Using VASP 6.6.1 with r2SCAN+D4, I obtained density, minimum direct gap and effective electron mass for 6 crystals that contain fluorine. These are listed in the table.

```
crystal         structure  density (g/cm³)  minimum direct gap (eV)  electron mass (mₑ)
KCdF3    cubic perovskite             4.09                     5.63                0.47
AgHF2                R-3m             4.44                     1.92                0.57
KCaF3    cubic perovskite             2.62                     7.25                0.56
BaClF              P4/nmm             4.59                     5.94                0.55
NaF             rock salt             2.93                     7.44                0.57
LiF             rock salt             2.75                    10.69                0.95
```

On the whole, a higher density goes with a smaller minimum direct gap in this table. An exception is BaClF: its density (4.59 g/cm³) is higher than that of KCdF3 (4.09 g/cm³), yet its minimum direct gap (5.94 eV) is larger than that of KCdF3 (5.63 eV). The largest value of density in this set, 4.59 g/cm³, is that of BaClF. The smallest, 2.62 g/cm³, is that of KCaF3.